This table collects calculated lattice parameter a and shear modulus for 9 crystals of space group P-4m2 that contain phosphorus, obtained with PET-OMat-S+D3(BJ) as implemented in UPET. The mean atomic mass is not a result of the calculations but follows directly from the formula.

```
crystal	a (Å)	mean atomic mass (u)	shear modulus (GPa)
Ga4Sb2AsP	4.14	78.5	35.09
GaIn5P6	4.11	69.1	33.04
Ga2AsP	3.93	61.3	44.08
AlGaIn2P4	4.00	56.3	36.78
Ga3InP4	3.92	56.0	42.11
ZrTiCo2P2	3.90	53.2	104.53
AlInP2	4.00	50.9	36.64
Al3CuP2Se2	3.87	45.5	36.90
Al4AsP3	3.89	34.5	44.33
```

Of all entries, ZrTiCo2P2 has the highest shear modulus (104.53 GPa) and GaIn5P6 the lowest (33.04 GPa). In general, a higher shear modulus goes with a smaller lattice parameter a in this table, though not in every case. For Ga2AsP and Al3CuP2Se2, the tendency is reversed. Although Ga2AsP has the higher shear modulus (44.08 GPa against 36.90 GPa), its lattice parameter a of 3.93 Å is larger than that of Al3CuP2Se2, 3.87 Å.

Whether every crystal listed here can actually be made is not something these calculations reveal, and some are known only on paper.